The table lists Fermi velocity, density, density of states near the Fermi level and lattice parameter a for 9 crystals with the fcc structure. We compute all values with TPSS in VASP 6.6.1.

| crystal | mean Fermi velocity (×10⁵ m/s) | density (g/cm³) | DOS within 0.2 eV of the Fermi level (states/eV per atom) | a (Å) |
|---|---|---|---|---|
| Au | 13.5 | 18.73 | 0.283 | 4.118 |
| Cu | 11.1 | 9.17 | 0.295 | 3.584 |
| Ru | 6.8 | 12.37 | 1.071 | 3.786 |
| Co | 3.9 | 9.24 | 1.102 | 3.486 |
| Mo | 5.4 | 10.04 | 1.267 | 3.990 |
| Rh | 6.1 | 12.42 | 1.293 | 3.803 |
| Ni | 3.0 | 9.30 | 1.520 | 3.474 |
| Cr | 3.3 | 7.51 | 1.730 | 3.582 |
| Pt | 4.2 | 21.11 | 1.817 | 3.945 |

Au has the highest Fermi velocity in the table, at 13.5 ×10⁵ m/s, and Ni the lowest, at 3.0 ×10⁵ m/s. The table shows the Fermi velocity mostly running against the density of states near the Fermi level: higher density of states near the Fermi level, lower Fermi velocity. Compare Rh with Co: the density of states near the Fermi level of Rh is higher (1.293 states/eV per atom against 1.102 states/eV per atom), and still its Fermi velocity is higher, at 6.1 ×10⁵ m/s against 3.9 ×10⁵ m/s. Likewise, the comparison of Pt with Ni runs against the tendency. Pt has the higher density of states near the Fermi level, 1.817 states/eV per atom compared with 1.520 states/eV per atom, but its Fermi velocity of 4.2 ×10⁵ m/s is higher than the 3.0 ×10⁵ m/s we compute for Ni.